Table of change in volume per atom and maximum atomic spin moment for point defects in crystals that contain titanium

Calculated quantities: change in volume per atom and maximum atomic spin moment. Set: 9 point defects in crystals that contain titanium. Method: rev-vdW-DF2. Program: VASP.

```
crystal,crystal structure,defect,change in volume (%),max. spin moment of an atom (μB)
TiPtSe2S2,P-3m1,"V-doped, cell of 24 atoms",-1.59,1.481
TiMoS4,P-6m2,"Fe-doped, cell of 24 atoms",-1.04,0.943
HfTiS4,P3m1,"V-doped, cell of 24 atoms",-0.94,0.895
TiTe2,CdI2 type,"V-doped, cell of 27 atoms",-0.60,1.357
Zr2TiVS8,P-3m1,"Se-doped, cell of 36 atoms",0.68,1.111
TiPtTe2Se2,P-3m1,"Al-doped, cell of 24 atoms",0.92,0.000
TiMoTeS3,P3m1,"Sb-doped, cell of 24 atoms",2.00,0.140
TiMoTe2S2,P-6m2,"In-doped, cell of 24 atoms",4.13,0.183
TiCl3,R-3,12.5% Sn,5.40,0.815
```

Crystals with a larger maximum atomic spin moment mostly have a smaller change in volume per atom. Compare TiCl3 with 12.5% Sn (maximum atomic spin moment 0.815 μB, change in volume per atom 5.40 %) with Al-doped TiPtTe2Se2 (maximum atomic spin moment 0.000 μB, change in volume per atom 0.92 %). Here the crystal with the larger maximum atomic spin moment has the larger change in volume per atom.

The comparison of V-doped TiTe2 with Fe-doped TiMoS4 gives a further deviation. Although the maximum atomic spin moment of V-doped TiTe2 is larger (1.357 μB against 0.943 μB), the change in volume per atom of V-doped TiTe2 is larger (−0.60 % against −1.04 %). Of all entries, TiCl3 with 12.5% Sn has the largest change in volume per atom, 5.40 %, and V-doped TiPtSe2S2 the smallest, −1.59 %.